# Effective electron mass and band gap of crystals that contain oxygen

Calculations with revPBE+D3(BJ) in Quantum ESPRESSO 7.5 give the effective electron mass and band gap of 7 crystals that contain oxygen, collected in the table below. The structures themselves come from an earlier relaxation with PBEsol. Unlike the other columns, the mean atomic mass needs no calculation, since the formula alone fixes it.

<table>
<tr><th>crystal</th><th>mean atomic mass (u)</th><th>electron mass (mₑ)</th><th>band gap (eV)</th></tr>
<tr><td>MgZnCd4O6 (C2)</td><td>52.94</td><td>0.093</td><td>0.337</td></tr>
<tr><td>MgZn2Cd3O6 (C2)</td><td>49.02</td><td>0.119</td><td>0.467</td></tr>
<tr><td>MgZn4CdO6 (C2)</td><td>41.19</td><td>0.177</td><td>0.912</td></tr>
<tr><td>Mg3Zn2HgO6 (C2)</td><td>41.69</td><td>0.235</td><td>1.099</td></tr>
<tr><td>Mg2SiO4 (spinel)</td><td>20.10</td><td>0.399</td><td>5.186</td></tr>
<tr><td>Ba2HgO3 (C2/c)</td><td>87.21</td><td>0.523</td><td>1.391</td></tr>
<tr><td>Li2MgPbAsPO8 (P3)</td><td>34.23</td><td>0.747</td><td>4.505</td></tr>
</table>

By and large, the larger the band gap, the larger the effective electron mass. Mg2SiO4 and Ba2HgO3 go against this tendency. Mg2SiO4 has the larger band gap (5.186 eV against 1.391 eV), yet its effective electron mass is smaller than that of Ba2HgO3: 0.399 mₑ compared with 0.523 mₑ.

The 4 crystals that contain zinc have a mean effective electron mass of 0.156 mₑ, the others one of 0.556 mₑ. Looking at effective electron mass alone, Li2MgPbAsPO8 leads with 0.747 mₑ, and MgZnCd4O6 trails with 0.093 mₑ.